# Results for point defects in crystals that contain molybdenum: defect formation energy, maximum shift of a host atom and density of states near the Fermi level

Listed below are the calculated defect formation energy, maximum shift of a host atom and density of states near the Fermi level of 15 point defects in crystals that contain molybdenum. All values come from r2SCAN+D3(BJ) calculations carried out in the unnamed plane-wave code.

<table>
<tr><th>crystal</th><th>crystal structure</th><th>defect</th><th>defect formation energy (eV)</th><th>max. shift of a host atom (Å)</th><th>DOS within 0.4 eV of the Fermi level (states/eV per atom)</th></tr>
<tr><td>ReMo3TeS7</td><td>P3m1</td><td>F interstitial, cell of 37 atoms</td><td>−2.204</td><td>0.237</td><td>0.127</td></tr>
<tr><td>NbMoN2</td><td>P-6m2</td><td>N vacancy, cell of 47 atoms</td><td>0.544</td><td>0.072</td><td>0.412</td></tr>
<tr><td>TiMoTe2Se2</td><td>P3m1</td><td>Te vacancy (next to 3 Ti), cell of 23 atoms</td><td>0.832</td><td>0.997</td><td>0.206</td></tr>
<tr><td>W3MoTe4S4</td><td>Pm</td><td>H interstitial, cell of 25 atoms</td><td>0.899</td><td>0.249</td><td>0.258</td></tr>
<tr><td>Mo3B2</td><td>P4/mbm</td><td>Mo vacancy (6-fold site), cell of 29 atoms</td><td>2.216</td><td>0.060</td><td>0.461</td></tr>
<tr><td>MoTe2</td><td>P2_1/m</td><td>C interstitial, cell of 25 atoms</td><td>2.301</td><td>0.198</td><td>0.294</td></tr>
<tr><td>NbWMo2S8</td><td>Cm</td><td>S vacancy (site 6 of 8), cell of 23 atoms</td><td>3.152</td><td>0.056</td><td>0.228</td></tr>
<tr><td>TaWMo2S8</td><td>Imm2</td><td>S vacancy (site 2 of 4), cell of 23 atoms</td><td>3.541</td><td>0.050</td><td>0.281</td></tr>
<tr><td>TaMo3S8</td><td>Pmm2</td><td>S vacancy (site 1 of 4), cell of 23 atoms</td><td>3.542</td><td>0.053</td><td>0.288</td></tr>
<tr><td>TaMoSeS3</td><td>P3m1</td><td>Ta vacancy, cell of 23 atoms</td><td>4.278</td><td>0.513</td><td>0.191</td></tr>
<tr><td>NbMoS4</td><td>P-6m2</td><td>Nb vacancy, −1.2% biaxial strain in the (0001) plane, cell of 23 atoms</td><td>5.748</td><td>0.061</td><td>0.251</td></tr>
<tr><td>ReMo3Se2S6</td><td>Cm</td><td>Mo vacancy (site 2 of 3), cell of 23 atoms</td><td>5.814</td><td>0.502</td><td>0.370</td></tr>
<tr><td>Ta2WMoS8</td><td>Cm</td><td>Ta vacancy (site 1 of 2), cell of 23 atoms</td><td>6.349</td><td>0.664</td><td>0.360</td></tr>
<tr><td>TaWMoS6</td><td>P3m1</td><td>Mo vacancy, cell of 35 atoms</td><td>6.545</td><td>0.615</td><td>0.340</td></tr>
<tr><td>NbW2MoS8</td><td>Pmm2</td><td>W vacancy (site 2 of 2), cell of 23 atoms</td><td>6.879</td><td>0.099</td><td>0.550</td></tr>
</table>

Of all crystals listed, the Te vacancy in TiMoTe2Se2 has the largest maximum shift of a host atom (0.997 Å), while the S vacancy in TaWMo2S8 has the smallest (0.050 Å). Knowing the maximum shift of a host atom of a crystal in this table gives no clear indication of its defect formation energy. Each defect is taken to be neutral, and its energy is referred to the pure elements as the source and sink of atoms.